**On the band gaps of crystals of space group R3**

For 6 crystals of space group R3, the band gaps were computed with VASP using HSE03. The values are collected in the table below. Before these calculations, all structures were relaxed with PBE. Strictly speaking, the mean atomic mass is not an outcome of the calculations but a consequence of the composition given by the formula.

```
crystal    band gap (eV)  mean atomic mass (u)
Sc2AlGaO6          5.930                  28.3
LuGa2InO6          3.570                  52.5
Fe2RuBiO6          0.000                  51.8
Sc2AlBiO6          3.401                  42.2
ScAlGa2O6          5.300                  30.7
ScIn3O6            3.265                  48.5
```

No crystal in the table exceeds Sc2AlGaO6 in band gap (5.930 eV), and none falls below Fe2RuBiO6 (0.000 eV). Crystals with a larger band gap tend to have a lower mean atomic mass. The tendency is not without exceptions. Thus LuGa2InO6 has a larger band gap than ScIn3O6 (3.570 eV against 3.265 eV), yet its mean atomic mass is higher: 52.5 u compared with 48.5 u. Of the crystals listed, 3 contain gallium. Their mean band gap is 4.933 eV, against 2.222 eV for the remainder.